Below are the maximum shift of a host atom, outward shift of the neighbours, maximum gap near the Fermi level and defect formation energy of 12 sulfur vacancies. All values come from r2SCAN calculations run in the unnamed code.

| crystal | crystal structure | defect | max. shift of a host atom (Å) | mean outward shift of neighbours (Å) | max. gap near the Fermi level (eV) | defect formation energy (eV) |
|---|---|---|---|---|---|---|
| Ga2TeS2 | I4_1md | S vacancy, cell of 39 atoms | 1.05 | 0.04 | 1.9 | 2.6 |
| Zn5Se2S3 | R3m | S vacancy (site 1 of 3), cell of 29 atoms | 0.73 | -0.08 | 2.1 | 4.0 |
| Zr2Sn2SeS7 | Cm | S vacancy (site 3 of 5), cell of 23 atoms | 0.57 | 0.10 | 0.6 | 1.5 |
| CuIrGeS4 | Imma | S vacancy (next to 1 Cu, 1 Ge and 2 Ir), cell of 27 atoms | 0.51 | 0.05 | 0.7 | 3.3 |
| HfSn3SeS7 | R3m | S vacancy (site 2 of 3), cell of 23 atoms | 0.50 | 0.06 | 0.6 | 1.6 |
| Hf3SnSe2S6 | – | S vacancy (next to 2 Hf and 1 Sn), sheet, cell of 35 atoms | 0.50 | 0.20 | 0.7 | 1.7 |
| Zn2CdHgS4 | Cm | S vacancy (next to 3 Cd and 1 Zn), +1% biaxial strain in the (10-10) plane, cell of 31 atoms | 0.50 | -0.25 | 1.5 | 2.8 |
| KAuS | Cmcm | S vacancy, cell of 23 atoms | 0.38 | -0.23 | 2.5 | 2.5 |
| Cd2SnS3 | P-3m1 | S vacancy (next to 3 Cd and 3 Sn), cell of 23 atoms | 0.30 | -0.05 | 0.2 | 2.5 |
| TiS3 | – | S vacancy (4-fold site), sheet, cell of 31 atoms | 0.16 | 0.14 | 0.7 | 2.7 |
| La4MgS6O | P6_3mc | S vacancy (3-fold site), cell of 23 atoms | 0.15 | -0.02 | 2.0 | 4.6 |
| W4SeS7 | – | S vacancy (site 3 of 3), sheet, cell of 35 atoms | 0.10 | -0.03 | 1.4 | 3.2 |

The maximum shift of a host atom ranges from 0.10 Å for the S vacancy in W4SeS7 to 1.05 Å for the S vacancy in Ga2TeS2. No consistent trend links the maximum shift of a host atom to the defect formation energy across these crystals.

Only neutral defects are considered, and atoms are exchanged with the pure elements in the energies given.